# Band gaps of crystals that contain tin

Calculated band gaps of 13 crystals that contain tin are given below. Method: rSCAN. Program: VASP. The calculations use structures relaxed earlier with PBE. Mean atomic mass: from the formula, not from the calculations.

| crystal | mean atomic mass (u) | band gap (eV) |
|---|---|---|
| ZnSn2Te3 (P-3m1) | 114.3 | 0.000 |
| GeSnTe2 (Pm) | 111.6 | 0.242 |
| GeSnTeS (Cm) | 87.8 | 0.568 |
| Cu5PdSn2 (Pmm2) | 82.7 | 0.000 |
| ZnCoNiSn (P4mm) | 75.4 | 0.000 |
| Si2Sn (C2/m) | 58.3 | 0.440 |
| CdSnO3 (C2/m) | 55.8 | 0.991 |
| Rb2Sn2H5Br (P4/mmm) | 49.3 | 0.000 |
| GeSn3O8 (Cmmm) | 46.4 | 1.237 |
| BaTi2SnO6 (I4mm) | 44.8 | 1.716 |
| HfSi2SnO8 (I-4m2) | 40.1 | 3.172 |
| Mg2TiSnO6 (P4/mmm) | 31.1 | 1.610 |
| Si4GeSnN8 (R3m) | 29.7 | 2.639 |

Crystals that contain silicon (3 of them) average 2.084 eV in band gap. The remaining crystals average 0.636 eV. Mean atomic mass and band gap tend to move in opposite directions: where mean atomic mass is higher, band gap is mostly smaller. GeSnTeS and Rb2Sn2H5Br depart from this. The mean atomic mass of GeSnTeS is higher (87.8 u against 49.3 u), but its band gap is larger (0.568 eV against 0.000 eV).